Calculated mean nearest-neighbour distance and band gap for crystals that contain zinc

Using VASP with PBEsol, the mean nearest-neighbour distance and band gap were calculated for 8 crystals that contain zinc. The table below shows what came out.

```
crystal      structure  mean nearest-neighbour distance (Å)  band gap (eV)
ZnIn2           I4/mcm                                 2.85          0.000
Zn3Al       Cu3Au type                                 2.76          0.000
Zn2Al3             P-1                                 2.76          0.000
Mg5ZnCdSe7        Imm2                                 2.70          0.291
Li2ZnAl        Heusler                                 2.66          0.000
ZnIn2SnP4        I-42m                                 2.44          0.635
ZnGeAsP            P-4                                 2.38          0.779
Cu2ZnSnS4          I-4                                 2.30          0.148
```

Of all the crystals in the table, ZnIn2 has the largest mean nearest-neighbour distance, at 2.85 Å, and Cu2ZnSnS4 has the smallest mean nearest-neighbour distance, at 2.30 Å. Comparing any two crystals in the table, the one with the larger mean nearest-neighbour distance will usually have the smaller band gap. This is a general pattern rather than a rule without exceptions. ZnIn2SnP4 does not follow this pattern. Its mean nearest-neighbour distance of 2.44 Å is larger than the 2.30 Å of Cu2ZnSnS4, yet its band gap, 0.635 eV, is larger than that of Cu2ZnSnS4 (0.148 eV).